# Transverse speed of sound, longitudinal speed of sound and Poisson's ratio for a set of crystals of space group Cm that contain tin

For 7 crystals of space group Cm that contain tin we calculated the transverse speed of sound, longitudinal speed of sound and Poisson's ratio with PET-OMAD-S, running UPET, and the results are summarised below.

| crystal | transverse speed of sound (km/s) | longitudinal speed of sound (km/s) | Poisson's ratio |
|---|---|---|---|
| Tl2CdSnSb4 | 1.60 | 3.0 | 0.307 |
| In2CdSnSb4 | 1.87 | 3.5 | 0.299 |
| Ga2CdSnSb4 | 1.91 | 3.5 | 0.289 |
| Si2Ge4SnPb | 2.28 | 4.1 | 0.282 |
| Ge11Sn3 | 2.36 | 4.2 | 0.271 |
| Si2Sn | 2.85 | 5.2 | 0.288 |
| Si4Ge3SnC2 | 3.67 | 6.4 | 0.249 |

In most cases a crystal with a higher transverse speed of sound also has a higher longitudinal speed of sound. Averaged over the 3 crystals that contain silicon, the longitudinal speed of sound is 5.2 km/s. For the others it is 3.5 km/s. At the top end, Si4Ge3SnC2 reaches a longitudinal speed of sound of 6.4 km/s, and at the bottom end Tl2CdSnSb4 has 3.0 km/s.